## Outward shift of the neighbours and maximum shift of a host atom computed for a set of silicon vacancies in crystals that contain germanium

The outward shift of the neighbours and maximum shift of a host atom given here for 11 silicon vacancies in crystals that contain germanium are results of Tersoff calculations run in LAMMPS.

| crystal | crystal structure | defect | mean outward shift of neighbours (Å) | max. shift of a host atom (Å) |
|---|---|---|---|---|
| Si3Ge | Cm | Si vacancy (site 1 of 9), cell of 35 atoms | 0.333 | 0.39 |
| Si15Ge | Cm | Si vacancy (site 3 of 15), cell of 47 atoms | 0.305 | 0.43 |
| Si11Ge | Cm | Si vacancy (site 1 of 11), cell of 35 atoms | 0.239 | 0.25 |
| Si11Ge3 | Cm | Si vacancy (site 10 of 11), cell of 55 atoms | 0.227 | 0.26 |
| Si2Ge | Cm | Si vacancy (site 3 of 8), cell of 35 atoms | 0.211 | 0.25 |
| Si3Ge2 | Imm2 | Si vacancy (site 3 of 6), cell of 29 atoms | 0.193 | 0.25 |
| Si5Ge3 | P3m1 | Si vacancy (site 3 of 5), cell of 31 atoms | 0.140 | 0.24 |
| SiGe2 | I4_1/amd | Si vacancy, cell of 29 atoms | 0.130 | 0.13 |
| SiGe | P3m1 | Si vacancy (site 2 of 6), cell of 47 atoms | 0.124 | 0.15 |
| SiGe7 | R3 | Si vacancy, cell of 31 atoms | −0.347 | 1.10 |
| Si4Ge | R3m | Si vacancy (site 4 of 8), cell of 39 atoms | −0.451 | 1.15 |

The Si vacancy in Si4Ge has the largest maximum shift of a host atom in the set, 1.15 Å, while the Si vacancy in SiGe2 has the smallest maximum shift of a host atom, 0.13 Å. Sorting by the maximum shift of a host atom gives no clear order in the outward shift of the neighbours.